### Point defects in crystals that contain magnesium compared by maximum atomic spin moment and gap between filled and empty levels

Calculated values of maximum atomic spin moment and gap between filled and empty levels for 8 point defects in crystals that contain magnesium follow. All runs used LDA in CP2K. The structures were relaxed beforehand with r2SCAN.

```json
[
  {"crystal": "MgZnO2", "crystal structure": "Cm", "defect": "Mn-doped, cell of 36 atoms", "max. spin moment of an atom (μB)": 4.66, "gap between filled and empty levels (eV)": 0.233},
  {"crystal": "Mg2SiGeN4", "crystal structure": "P2_1", "defect": "Bi-doped, cell of 32 atoms", "max. spin moment of an atom (μB)": 0.74, "gap between filled and empty levels (eV)": 0.125},
  {"crystal": "MgSiN2", "crystal structure": "I-42d", "defect": "N interstitial, cell of 33 atoms", "max. spin moment of an atom (μB)": 0.62, "gap between filled and empty levels (eV)": 0.580},
  {"crystal": "Mg2As2O7", "crystal structure": "C2/m", "defect": "H interstitial, cell of 34 atoms", "max. spin moment of an atom (μB)": 0.53, "gap between filled and empty levels (eV)": 1.012},
  {"crystal": "MgZn2O3", "crystal structure": "P-3m1", "defect": "Zn vacancy, cell of 23 atoms", "max. spin moment of an atom (μB)": 0.31, "gap between filled and empty levels (eV)": 0.000},
  {"crystal": "Mg5ZnO6", "crystal structure": "C2/m", "defect": "Mg vacancy (site 3 of 3), cell of 23 atoms", "max. spin moment of an atom (μB)": 0.30, "gap between filled and empty levels (eV)": 0.000},
  {"crystal": "Mg7ZnS8", "crystal structure": "Cmmm", "defect": "Ag-doped, cell of 48 atoms", "max. spin moment of an atom (μB)": 0.18, "gap between filled and empty levels (eV)": 0.044},
  {"crystal": "MgGa2O4", "crystal structure": "Imma", "defect": "Zn-doped, cell of 56 atoms", "max. spin moment of an atom (μB)": 0.16, "gap between filled and empty levels (eV)": 0.000}
]
```

Averaged over the 4 crystals that contain zinc, the gap between filled and empty levels is 0.069 eV. The remaining crystals average 0.429 eV. As a rule, a larger maximum atomic spin moment goes with a larger gap between filled and empty levels in this table. Mn-doped MgZnO2 runs against this: its maximum atomic spin moment is larger than that of the H interstitial in Mg2As2O7 (4.66 μB against 0.53 μB), but its gap between filled and empty levels is smaller (0.233 eV against 1.012 eV).